Here are 10 crystals that contain zirconium with their volume per atom and density, all calculated with PBEsol in the unnamed code.

| crystal | structure | volume per atom (Å³) | density (g/cm³) |
|---|---|---|---|
| ZrTiO4 | I-4m2 | 12.7 | 4.412 |
| MgZrN2 | P3m1 | 12.6 | 4.746 |
| Zr2CN | P4/mmm | 12.3 | 7.061 |
| Zr3CN2 | P6_322 | 12.1 | 7.171 |
| Zr2GaFe3 | P6_3/mmc | 14.2 | 8.153 |
| ZrNb3N4 | Pm-3m | 10.8 | 8.179 |
| ZrHfV4 | Cm | 15.8 | 8.296 |
| Zr3Hf2N5 | I4/mmm | 11.6 | 9.998 |
| ZrHf3Cu2 | Cm | 18.4 | 11.358 |
| ZrHfTaN3 | I4mm | 11.2 | 12.174 |

Between the density and the volume per atom, this table shows no clear relation. Density is the mean atomic mass divided by the volume per atom. With the mass in u and the volume in Å³, multiplying by 1.6605 gives g/cm³.